### Computed mean nearest-neighbour distance, formation energy and density of crystals of space group Cmmm that contain oxygen

Below are the mean nearest-neighbour distance, formation energy and density of 6 crystals of space group Cmmm that contain oxygen. Every value was computed with PBEsol using VASP.

```
crystal  mean nearest-neighbour distance (Å)  formation energy (eV/atom)  density (g/cm³)
Ti2SiO                                  2.14                     -1.3213            4.293
ZrNb3O8                                 2.14                     -2.7153            6.711
RhIr3O8                                 1.95                     -0.9172           10.618
ZrSi2O                                  2.24                     -0.8740            4.657
ZrSn2O                                  2.52                     -0.7199            7.301
ZrGe2O                                  2.29                     -0.8693            6.403
```

The formation energy ranges from -2.7153 eV/atom for ZrNb3O8 up to -0.7199 eV/atom for ZrSn2O. Broadly speaking, crystals whose mean nearest-neighbour distance is larger mostly have a higher formation energy too.

One exception is ZrNb3O8 against RhIr3O8: ZrNb3O8 has the larger mean nearest-neighbour distance (2.14 Å against 1.95 Å), yet its formation energy is lower, at -2.7153 eV/atom compared with -0.9172 eV/atom. The series ZrSi2O -0.8740 eV/atom, ZrGe2O -0.8693 eV/atom, ZrSn2O -0.7199 eV/atom changes a single element down a group, and the formation energy rises with each step.